The mean nearest-neighbour distance and density reported here for 6 crystals of space group F-43m are calculated values. They were obtained with MACE 0.3.16, using MACE-MPA-0. Mean atomic masses were obtained from the chemical formulas rather than from the calculations.

| crystal | mean atomic mass (u) | mean nearest-neighbour distance (Å) | density (g/cm³) |
|---|---|---|---|
| CdFe4GeO8 | 38.3 | 1.97 | 5.4 |
| FeCuRh4S8 | 56.3 | 2.25 | 5.7 |
| Be4GaRe | 48.7 | 2.27 | 8.3 |
| TaTeS | 113.5 | 2.60 | 7.5 |
| TaAlNiAg | 93.6 | 2.70 | 10.2 |
| Li2InPd | 58.8 | 2.78 | 5.9 |

- The mean nearest-neighbour distance ranges from 1.97 Å for CdFe4GeO8 to 2.78 Å for Li2InPd.
- In general, a larger mean nearest-neighbour distance is accompanied by a higher mean atomic mass.
- Counter to this tendency, the mean atomic mass of Li2InPd (58.8 u) is lower than that of TaTeS (113.5 u), even though the mean nearest-neighbour distance of Li2InPd is larger (2.78 Å vs 2.60 Å).